In what follows, 14 films that contain zinc are compared by their electron affinity, minimum direct gap and ionisation energy, all calculated with PBE+D3(BJ) in CP2K. Structural relaxation preceded these calculations and was done with PBE.

```
crystal          crystal structure    film  electron affinity (eV)  minimum direct gap (eV)  ionisation energy (eV)
ZnSnN2(100)                 Pca2_1   8.9 Å                     4.9                     0.40                   5.066
Mg2ZnO3(001)                  Immm   4.5 Å                     3.5                     0.41                   3.912
Ba3Zn2As4(010)                C2/m   4.5 Å                     2.3                     0.44                   2.668
ZnGeN2(100)                 Pna2_1  13.8 Å                     4.5                     1.01                   5.491
HgZnTe2(11-20)                 R3m   6.8 Å                     4.0                     1.05                   5.091
Mg3ZnO4(010)                  C2/m   7.6 Å                     3.4                     1.19                   4.591
ZnHgS2(11-20)                  R3m   8.1 Å                     4.6                     1.36                   5.938
Zn5TeSe2S2(100)              I-4m2   6.1 Å                     3.7                     1.47                   5.217
MgZn5O6(10-10)                P31m   9.9 Å                     4.8                     1.54                   6.319
MgZn2O3(11-20)                P3m1   8.2 Å                     4.1                     1.67                   5.678
ZnHgSe2(11-20)                P3m1   4.2 Å                     3.9                     1.98                   5.872
MgZnO2(11-20)                 P3m1   6.6 Å                     3.6                     2.23                   5.798
Mg3Zn2O5(010)                 Immm   4.3 Å                     2.9                     2.27                   5.222
ZnSnO3(0001)                   R-3   4.8 Å                     4.5                     2.44                   6.894
```

Broadly, the minimum direct gap and the ionisation energy move in the same direction: the larger the one, the higher the other, with some exceptions. One exception is Mg3Zn2O5(010): its minimum direct gap is larger than that of ZnHgS2(11-20) (2.27 eV against 1.36 eV), yet its ionisation energy, 5.222 eV, is lower than that of ZnHgS2(11-20), 5.938 eV. Of the crystals listed, ZnSnO3(0001) has the largest minimum direct gap, 2.44 eV, and ZnSnN2(100) the smallest, 0.40 eV.